### Crystals of space group Cmcm that contain aluminium: mean nearest-neighbour distance and formation energy

Calculations with PBE, run in CP2K 2026.2, supplied the mean nearest-neighbour distance and formation energy of the 6 crystals of space group Cmcm that contain aluminium collected in the table below.

| crystal | mean nearest-neighbour distance (Å) | formation energy (eV/atom) |
|---|---|---|
| AlSb | 2.8104 | 0.06 |
| TiAl | 2.6552 | -0.36 |
| HfAl | 2.7583 | -0.42 |
| ZrAl | 2.7776 | -0.48 |
| Hf3AlC | 2.3992 | -0.67 |
| Hf3AlN | 2.3687 | -1.02 |

In most cases, the crystals with the higher formation energy are also the ones with the larger mean nearest-neighbour distance. The trend does not always hold. TiAl has a higher formation energy than ZrAl (-0.36 eV/atom against -0.48 eV/atom), yet its mean nearest-neighbour distance is smaller: 2.6552 Å compared with 2.7776 Å. A mean formation energy of -0.70 eV/atom for the 3 crystals that contain hafnium stands against -0.26 eV/atom for all the others. In the series TiAl -0.36 eV/atom, ZrAl -0.48 eV/atom, HfAl -0.42 eV/atom, one element moves down its group, but the formation energy does not follow a single direction. The highest formation energy in the table belongs to AlSb, at 0.06 eV/atom, while Hf3AlN sits at the other end with -1.02 eV/atom.